Crystals of space group Cmm2 and their shear modulus, density and formation energy

Calculations with PET-OMat-S, run in UPET 0.3.1, provide the shear modulus, density and formation energy of the 9 crystals of space group Cmm2 listed below. Mean atomic masses are fixed by the chemical formula and therefore require no calculation.

| crystal | shear modulus (GPa) | density (g/cm³) | formation energy (eV/atom) | mean atomic mass (u) |
|---|---|---|---|---|
| Ni5Ir3 | 108.52 | 14.646 | 0.009 | 108.8 |
| NbW2Mo3 | 105.70 | 12.715 | −0.027 | 124.7 |
| Co7Ru | 98.77 | 9.566 | 0.074 | 64.2 |
| Mn4Ni7Pt5 | 89.05 | 12.893 | −0.250 | 100.4 |
| MnFeCo2 | 40.76 | 8.405 | 0.059 | 57.2 |
| Mg3Zn3Cd2S8 | 22.90 | 3.434 | −0.991 | 46.9 |
| Mg3Zn3Cd2Se8 | 19.49 | 4.434 | −0.883 | 70.4 |
| Mg3Zn3Cd2Te8 | 15.32 | 4.760 | −0.616 | 94.7 |
| NaSc3HgSb2As2 | 10.64 | 4.547 | −0.407 | 83.5 |

Among the crystals in the table, Ni5Ir3 has the highest shear modulus, at 108.52 GPa, while NaSc3HgSb2As2 has the lowest, at 10.64 GPa. A higher density is usually accompanied by a higher shear modulus in this table.

An exception is Mg3Zn3Cd2Te8 compared with Mg3Zn3Cd2S8. Its density is higher: 4.760 g/cm³ versus 3.434 g/cm³. Its shear modulus is lower: 15.32 GPa versus 22.90 GPa. Splitting the table into the 3 crystals that contain cadmium and the remainder gives mean shear moduli of 19.24 GPa and 75.57 GPa, respectively.